Calculated density and volume per atom for elemental crystals

I used VASP with PBE+D3(BJ) to calculate the density and volume per atom of the 7 elemental crystals in this table.

| crystal | structure | density (g/cm³) | volume per atom (Å³) |
|---|---|---|---|
| Fe | fcc | 9.273 | 10.0 |
| Cu | bcc | 9.264 | 11.4 |
| P | P4mm | 3.687 | 13.9 |
| Zn | bcc | 7.524 | 14.4 |
| I | Cmce | 5.292 | 39.8 |
| Sr | I4_1/amd | 2.807 | 51.8 |
| Sr | P6_3/mmc | 2.784 | 52.3 |

Sr (P6_3/mmc) has the largest volume per atom in the table, 52.3 Å³, and Fe has the smallest volume per atom, 10.0 Å³. As a rule in this table, a higher density goes together with a smaller volume per atom. I note Zn against P as an exception: the density is 7.524 g/cm³ vs. 3.687 g/cm³, so the density of Zn is higher, while its volume per atom, 14.4 Å³, is larger than the 13.9 Å³ I get for P. Although the atoms of Zn take up more room than those of P, Zn is denser. The reason is the mean atomic mass: 65.38 u for Zn against 30.97 u for P. Density is that mass divided by the volume per atom.